Table of change in volume per atom and substitution energy for tungsten-doped crystals

Below are the change in volume per atom and substitution energy of 11 tungsten-doped crystals. Each value was computed with r2SCAN+D3(BJ)-ATM in the unnamed plane-wave code.

```
crystal    crystal structure                     defect  change in volume (%)  substitution energy (eV)
CaF2                fluorite  W-doped, cell of 24 atoms                 1.564                      11.0
HfO2                P4_2/nmc  W-doped, cell of 48 atoms                -0.700                       6.3
LaAlO3                  R-3c  W-doped, cell of 40 atoms                 3.071                       6.1
Na2Au                 I4/mcm  W-doped, cell of 24 atoms                -4.065                       4.5
SrTiO3                I4/mcm  W-doped, cell of 40 atoms                 0.935                       3.9
KNbO3                   Amm2  W-doped, cell of 30 atoms                -2.420                       2.2
NbPS4                    I-4  W-doped, cell of 48 atoms                -0.788                       1.9
Mg3Nb6O11              P-3m1  W-doped, cell of 40 atoms                -0.494                       1.8
TaAs                  I4_1md  W-doped, cell of 36 atoms                -0.478                       1.5
CaMoO4                I4_1/a  W-doped, cell of 48 atoms                 0.031                      -0.7
Sr2ZnMoO6               I4/m  W-doped, cell of 40 atoms                 0.151                      -1.2
```

Sorted by substitution energy, the crystals show no systematic order in change in volume per atom. The substitution energy is highest for W-doped CaF2 (11.0 eV) and lowest for W-doped Sr2ZnMoO6 (-1.2 eV).